Calculated layer spacing, energy above the bulk and density of states near the Fermi level of sheets that contain selenium

Calculations with rev-vdW-DF2 in VASP 6.6.1 were performed for 11 sheets that contain selenium, and the resulting layer spacing, energy above the bulk and density of states near the Fermi level are collected in the table below.

| crystal | form | layer spacing (Å) | energy above the bulk (J/m²) | DOS within 0.2 eV of the Fermi level (states/eV per atom) |
|---|---|---|---|---|
| TaSnSe4 | 2 layers | 6.0336 | 0.33 | 0.40 |
| Fe2TeSe | 4 layers | 6.1265 | 0.47 | 0.74 |
| NbSe2 | 3 layers | 6.2649 | 0.45 | 0.91 |
| HfTiSe2S2 | 2 layers | 5.9808 | 0.35 | 0.12 |
| CuSe | 3 layers | 5.4096 | 0.56 | 0.72 |
| TaMoSe2S2 | 3 layers | 6.2740 | 0.40 | 0.57 |
| MnPSe3 | 2 layers | 6.6481 | 0.30 | 0.41 |
| TaSnSe2S2 | 2 layers | 5.9382 | 0.32 | 0.39 |
| CrTeSe | 3 layers | 6.1765 | 0.47 | 0.54 |
| MnFeSe2 | 2 layers | 5.7187 | 0.42 | 0.88 |
| TiMnSe3 | 3 layers | 9.2662 | 0.41 | 0.65 |

Crystals with a higher energy above the bulk mostly have a higher density of states near the Fermi level as well. HfTiSe2S2 and MnPSe3 run against this tendency. Although HfTiSe2S2 has the higher energy above the bulk (0.35 J/m², compared with 0.30 J/m² for MnPSe3), its density of states near the Fermi level of 0.12 states/eV per atom is lower than the 0.41 states/eV per atom of MnPSe3. A mean density of states near the Fermi level of 0.36 states/eV per atom is found for the 3 crystals that contain sulfur, compared with 0.66 states/eV per atom for the rest. The lowest density of states near the Fermi level is obtained for HfTiSe2S2, with 0.12 states/eV per atom, and the highest for NbSe2, with 0.91 states/eV per atom.